### Crystals of space group P6_3mc compared by lattice parameter a, density and band gap

For 8 crystals of space group P6_3mc, the table gives lattice parameter a, density and band gap. Everything in it was computed with WC in Quantum ESPRESSO 7.5.

| crystal | a (Å) | density (g/cm³) | band gap (eV) |
|---|---|---|---|
| CuCSN | 3.757 | 3.0 | 1.9 |
| YScCO | 3.518 | 4.5 | 1.2 |
| YAlCO | 3.429 | 4.5 | 1.4 |
| ZrSiC2 | 3.290 | 4.5 | 0.8 |
| YGaCO | 3.459 | 5.7 | 1.6 |
| YInCO | 3.586 | 6.2 | 1.1 |
| HfSiC2 | 3.293 | 7.3 | 1.0 |
| ScAuGe | 4.314 | 9.5 | 0.0 |

ScAuGe has the highest density in the table (9.5 g/cm³), and CuCSN has the lowest density (3.0 g/cm³). As a rule, a larger band gap goes along with a lower density in this table, though it doesn't hold for every pair. It doesn't hold for YGaCO and YScCO. With 1.6 eV against 1.2 eV, YGaCO has the larger band gap of the two, yet its density (5.7 g/cm³) is higher than that of YScCO (4.5 g/cm³).